## Calculated mean nearest-neighbour distance and band gap of crystals that contain selenium

Each row holds one of 8 crystals that contain selenium. The columns give the mean nearest-neighbour distance and band gap, calculated with r2SCAN+D3(BJ) in GPAW 26.7.0.

| crystal | structure | mean nearest-neighbour distance (Å) | band gap (eV) |
|---|---|---|---|
| NbPtTe2Se2 | Pm | 2.61 | 0.0 |
| GaSe | NiAs type | 2.73 | 0.0 |
| SnTeSe | P-3m1 | 2.86 | 0.0 |
| SrSe | rock salt | 3.12 | 2.7 |
| W2Se3S | C2/m | 2.46 | 1.0 |
| TiSnSe4 | P-3m1 | 2.63 | 0.2 |
| HgSe | P3_221 | 2.54 | 1.1 |
| Ga2SeS | P-6m2 | 2.40 | 1.7 |

Knowing the mean nearest-neighbour distance of a crystal here gives no clear hint about its band gap.